# Calculated band gap, volume per atom and density of crystals that contain fluorine

For 17 crystals that contain fluorine, the band gap, volume per atom and density below were calculated with PBEsol in the unnamed code. The mean atomic mass is not a calculated result. It follows from the formula.

```
crystal,band gap (eV),mean atomic mass (u),volume per atom (Å³),density (g/cm³)
AuBiF4 (Cmmm),0.369,80.3,19.4,6.886
BaZnAsF (P4/nmm),0.221,74.2,20.7,5.957
La2HSeSF (P-6m2),1.700,68.1,18.9,5.973
Cs3CeF6 (Fm-3m),0.000,65.3,25.8,4.208
AgF (rock salt),0.000,63.4,14.6,7.216
AlTlF4 (P4/mmm),4.147,51.2,14.0,6.055
Na2IF (R-3m),1.750,48.0,22.0,3.620
Cs3Ti2CrF12 (Amm2),0.000,43.0,17.7,4.042
NbGaF6 (R-3),3.248,34.6,22.3,2.573
ZrNiF6 (Fm-3m),1.455,33.0,15.8,3.462
MnCoF4 (Cmmm),0.000,31.6,12.2,4.299
Na4CuPdF8 (P-1),0.388,29.6,12.8,3.835
V6O7F5 (Amm2),0.000,28.5,10.5,4.512
CrF3 (R-3c),1.057,27.2,11.6,3.913
MgCdH3F (Amm2),1.614,26.5,11.4,3.839
Na3ClF2 (Immm),4.668,23.7,15.8,2.498
Li2VO2F (C2/m),0.000,19.3,8.2,3.894
```

Where the volume per atom is larger, the mean atomic mass tends to be higher as well. An exception: Na3ClF2 has a larger volume per atom than MnCoF4 (15.8 Å³ against 12.2 Å³), and still its mean atomic mass of 23.7 u is lower than that of MnCoF4, 31.6 u. The tendency fails for NbGaF6 and La2HSeSF too. With 22.3 Å³ against 18.9 Å³, the volume per atom of NbGaF6 is larger, yet its mean atomic mass, 34.6 u, is lower than the 68.1 u found for La2HSeSF. The largest volume per atom belongs to Cs3CeF6, at 25.8 Å³, and the smallest volume per atom to Li2VO2F, at 8.2 Å³.